## Calculated surface energy, minimum direct gap and electron affinity of films with (100) faces

The following table covers 6 films with (100) faces. Their surface energy, minimum direct gap and electron affinity are not measured values but results of PBEsol calculations that I carried out with VASP 6.6.1.

```
crystal         crystal structure    film  surface energy (J/m²)  minimum direct gap (eV)  electron affinity (eV)
Cs3I2Br(100)                 Cmmm  12.6 Å                  0.127                     3.37                     1.5
GaInO3(100)                  C2/m  19.1 Å                  0.501                     1.78                     5.0
HgCdTe2(100)               Pmn2_1   6.9 Å                  0.200                     1.43                     3.9
Cd4HgTe5(100)                Imm2   9.2 Å                  0.250                     1.22                     4.0
NaAgO2(100)                  C2/m  11.2 Å                  0.254                     1.02                     4.9
Ge2Sb2Te5(100)                P-1  10.2 Å                  0.246                     0.43                     4.3
```

Where one crystal has a larger electron affinity than another, its surface energy is in most cases higher too. The tendency does not hold for Ge2Sb2Te5(100) and Cd4HgTe5(100). The electron affinity is 4.3 eV for Ge2Sb2Te5(100) and 4.0 eV for Cd4HgTe5(100), so it is larger for Ge2Sb2Te5(100), whereas the surface energy of Ge2Sb2Te5(100) (0.246 J/m²) is lower than that of Cd4HgTe5(100) (0.250 J/m²). At 0.501 J/m², the surface energy of GaInO3(100) is the highest in the set. The lowest surface energy belongs to Cs3I2Br(100), with 0.127 J/m².